Calculations with r2SCAN in VASP provided the mean nearest-neighbour distance, density of states near the Fermi level and density of the 16 crystals that contain aluminium in the table. The mean atomic mass in the table is determined by the composition alone and is not an output of the calculations.

| crystal | structure | mean nearest-neighbour distance (Å) | DOS within 0.2 eV of the Fermi level (states/eV per atom) | density (g/cm³) | mean atomic mass (u) |
|---|---|---|---|---|---|
| Al2Ni2Cu3Pt3 | Pm | 2.545 | 0.53 | 11.9 | 94.72 |
| Al3NiPtIr | P4mm | 2.551 | 0.29 | 11.1 | 87.82 |
| TaAlNi2 | Heusler | 2.571 | 0.55 | 10.3 | 81.33 |
| AlRuMo2 | Heusler | 2.684 | 1.21 | 8.9 | 79.99 |
| AlCuAg2 | Pmm2 | 2.713 | 0.30 | 8.4 | 76.57 |
| Al3Ir | R-3m | 2.623 | 0.37 | 7.5 | 68.29 |
| AlNi3C | Pm-3m | 2.025 | 0.39 | 6.8 | 43.01 |
| Mn2Al | I4/mmm | 2.396 | 0.92 | 6.7 | 45.62 |
| TiAlCoNi | P4mm | 2.499 | 0.89 | 6.5 | 48.12 |
| NbAl2Ni | I-4m2 | 2.676 | 0.82 | 5.9 | 51.39 |
| AlIn2AsN2 | Imm2 | 2.075 | 0.02 | 5.8 | 59.93 |
| Sr2AlPd2 | Fdd2 | 2.794 | 0.51 | 5.6 | 83.01 |
| TiAl4Mo | Amm2 | 2.668 | 0.58 | 4.6 | 41.96 |
| Al6Cu2Rh | P2/m | 2.501 | 0.30 | 4.5 | 43.54 |
| TiAl6Mo | Cmmm | 2.679 | 0.22 | 4.2 | 38.21 |
| NbAl2 | fluorite | 2.696 | 0.98 | 4.0 | 48.96 |

A higher mean atomic mass is mostly accompanied by a higher density in this table. Compared with AlNi3C, Sr2AlPd2 has a higher mean atomic mass (83.01 u against 43.01 u) and nevertheless a lower density (5.6 g/cm³ against 6.8 g/cm³).

The lower density of Sr2AlPd2 relative to AlNi3C despite its heavier atoms is explained by the volume per atom: 24.72 Å³ for Sr2AlPd2 and 10.46 Å³ for AlNi3C. AlIn2AsN2 and Mn2Al also depart from the trend. AlIn2AsN2 has the higher mean atomic mass (59.93 u against 45.62 u) but the lower density (5.8 g/cm³ against 6.7 g/cm³). Since density is mean atomic mass over volume per atom, AlIn2AsN2 is less dense than Mn2Al despite its heavier atoms: they take up more room (17.24 Å³ against 11.29 Å³).